**Table of minimum optical phonon frequency, Debye temperature and longitudinal speed of sound for crystals of space group Immm that contain silicon**

The table lists the minimum optical phonon frequency, Debye temperature and longitudinal speed of sound of 10 crystals of space group Immm that contain silicon, as calculated with PET-OMat-S in UPET 0.3.1.

```
crystal      min. optical phonon at Γ (cm⁻¹)  elastic Debye temperature (K)  longitudinal speed of sound (km/s)
TaW3Si8                                  143                          545.7                               6.547
TiW3Si8                                  142                          570.9                               6.829
CoIr2Si6                                  91                          321.8                               5.339
Co2IrSi6                                 109                          408.5                               6.279
Nb2MoSi6                                 181                          644.8                               7.793
VW2Si6                                   135                          598.1                               7.043
Pd2Pt4Si2Ge                               62                          262.4                               4.316
Ni4PtSi10                                 67                          351.6                               5.912
TiTaSi2                                   52                          401.3                               5.685
Ta2MoSi6                                 137                          555.0                               6.728
```

The longitudinal speed of sound of Nb2MoSi6, 7.793 km/s, is the highest value in the table. At the other end, 4.316 km/s is obtained for Pd2Pt4Si2Ge. When the crystals are compared by Debye temperature, those with the higher values are mostly found to have a higher longitudinal speed of sound too. An exception is found for TiTaSi2 and Ni4PtSi10: the Debye temperature of TiTaSi2 is higher (401.3 K against 351.6 K), yet its longitudinal speed of sound is lower (5.685 km/s against 5.912 km/s).